### Calculated mean nearest-neighbour distance, density of states near the Fermi level and maximum atomic spin moment for films with (110) faces that contain silicon

The mean nearest-neighbour distance, density of states near the Fermi level and maximum atomic spin moment of 6 films with (110) faces that contain silicon, calculated at the PBEsol level with GPAW 26.7.0, are listed in the table.

| crystal | crystal structure | film | mean nearest-neighbour distance (Å) | DOS within 0.2 eV of the Fermi level (states/eV per atom) | max. spin moment of an atom (μB) |
|---|---|---|---|---|---|
| Co5Mo4Si6(110) | – | 9 Å, Mo at the surface | 2.301 | 0.944 | 0.194 |
| CoWSi(110) | – | 8 Å, W at the surface | 2.313 | 0.914 | 0.266 |
| CoSi(110) | CsCl type | 11.7 Å | 2.338 | 0.625 | 0.586 |
| CrCo2Si(110) | Heusler | 5.9 Å | 2.351 | 1.150 | 2.331 |
| Fe3Si(110) | Fm-3m | 3.9 Å | 2.384 | 1.115 | 2.587 |
| MnCdCoSi(110) | P4mm | 5.8 Å | 2.421 | 0.778 | 3.105 |

No crystal deviates from the common order: the sequence by mean nearest-neighbour distance is the same as the sequence by maximum atomic spin moment. With 2.421 Å, the mean nearest-neighbour distance of MnCdCoSi(110) is the largest in the set. The smallest mean nearest-neighbour distance, 2.301 Å, is calculated for Co5Mo4Si6(110).